For 9 crystals that contain gold, the mean nearest-neighbour distance and density were calculated with PBEsol, using VASP, and are summarised in the table. The mean atomic mass follows directly from the formula of each crystal and is not a calculated result.

| crystal | mean nearest-neighbour distance (Å) | mean atomic mass (u) | density (g/cm³) |
|---|---|---|---|
| Li4GaAu2As (R3m) | 2.626 | 70.79 | 7.97 |
| GaAuS3 (Cc) | 2.360 | 72.57 | 6.12 |
| AgAuS (Fddd) | 2.412 | 112.30 | 9.26 |
| ZrHfAl2Au2 (P-62m) | 2.674 | 119.60 | 11.02 |
| La2AuIrSi2 (Imm2) | 2.652 | 120.53 | 9.13 |
| In2AuSn2 (Aea2) | 2.830 | 132.81 | 9.04 |
| RbAu5 (P6/mmm) | 2.864 | 178.39 | 13.92 |
| ZnAu7 (P2/m) | 2.801 | 180.52 | 17.99 |
| InAu5 (Pmm2) | 2.853 | 183.28 | 17.11 |

Values of the mean nearest-neighbour distance range from 2.360 Å for GaAuS3 to 2.864 Å for RbAu5. A higher mean atomic mass mostly goes with a larger mean nearest-neighbour distance. The tendency does not hold for GaAuS3 compared with Li4GaAu2As. With mean atomic mass values of 72.57 u and 70.79 u, their mean nearest-neighbour distances are 2.360 Å and 2.626 Å, so the mean nearest-neighbour distance of GaAuS3 is smaller.